## Crystals that contain gallium: effective electron mass, effective hole mass and band gap

Listed below are effective electron mass, effective hole mass and band gap of 6 crystals that contain gallium. All values were calculated with LDA using GPAW 26.7.0. Structures come from an earlier relaxation with PBE.

<table>
<tr><th>crystal</th><th>electron mass (mₑ)</th><th>hole mass (mₑ)</th><th>band gap (eV)</th></tr>
<tr><td>GaIn2P3 (C222_1)</td><td>0.04</td><td>0.17</td><td>0.52</td></tr>
<tr><td>AlGa2As2P (P3m1)</td><td>0.06</td><td>0.13</td><td>0.63</td></tr>
<tr><td>Ga8As3P5 (Pm)</td><td>0.07</td><td>0.14</td><td>0.76</td></tr>
<tr><td>Al5GaAs3P3 (P31m)</td><td>0.34</td><td>0.30</td><td>1.24</td></tr>
<tr><td>AlGa2InO6 (Cm)</td><td>0.22</td><td>5.30</td><td>1.48</td></tr>
<tr><td>ScAlGa2O6 (Cm)</td><td>0.33</td><td>2.45</td><td>2.63</td></tr>
</table>

Band gap ranges from 0.52 eV for GaIn2P3 to 2.63 eV for ScAlGa2O6. Broadly, effective electron mass rises with band gap.

An exception is AlGa2InO6. Its band gap, 1.48 eV, is larger than that of Al5GaAs3P3, 1.24 eV, but its effective electron mass, 0.22 mₑ, is smaller than the 0.34 mₑ of Al5GaAs3P3. For the 3 crystals that contain arsenic, the band gap averages 0.88 eV. The remaining crystals average 1.54 eV.

Calculated band gaps at the LDA level are usually smaller than measurements.